Mean nearest-neighbour distance and density of states near the Fermi level for a set of crystals that contain niobium

Here are 12 crystals that contain niobium with their mean nearest-neighbour distance and density of states near the Fermi level. None of these numbers were measured. They come from vdW-DF-C09 calculations run in SIESTA 5.4.2. Unlike the other values, the mean atomic mass is fixed by the formula alone.

```
crystal           structure  mean nearest-neighbour distance (Å)  mean atomic mass (u)  DOS within 0.2 eV of the Fermi level (states/eV per atom)
ZrHfNbN3               Imm2                                2.222                 67.44                                                        0.3
Ba2NbPbO6            P4/mmm                                2.237                 67.08                                                        0.1
HfNb2MoC4              C2/m                                2.211                 63.54                                                        0.4
BaNbO3     cubic perovskite                                2.210                 55.65                                                        0.2
Ba2ZrNbO6            P4/mmm                                2.227                 55.48                                                        0.2
NbN               rock salt                                2.200                 53.46                                                        0.5
KNb2BiO6              I-42m                                2.150                 52.99                                                        0.3
Ca2NbPbO6            P4/mmm                                2.195                 47.63                                                        0.1
KLaNb2O6              I-42m                                2.147                 45.98                                                        0.3
KLaZrNbO6             F-43m                                2.181                 45.81                                                        0.2
KYNb2O6               I-42m                                2.119                 40.98                                                        0.4
KScNb2O6              I-42m                                2.103                 36.59                                                        0.6
```

In most cases, the crystal with the higher mean atomic mass also has the larger mean nearest-neighbour distance. Not every crystal fits. HfNb2MoC4 has a higher mean atomic mass than Ba2ZrNbO6, 63.54 u against 55.48 u. Yet its mean nearest-neighbour distance is smaller, 2.211 Å against 2.227 Å. The series KScNb2O6 2.103 Å, KYNb2O6 2.119 Å, KLaNb2O6 2.147 Å swaps one element for the next one down its group. The mean nearest-neighbour distance increases at each step.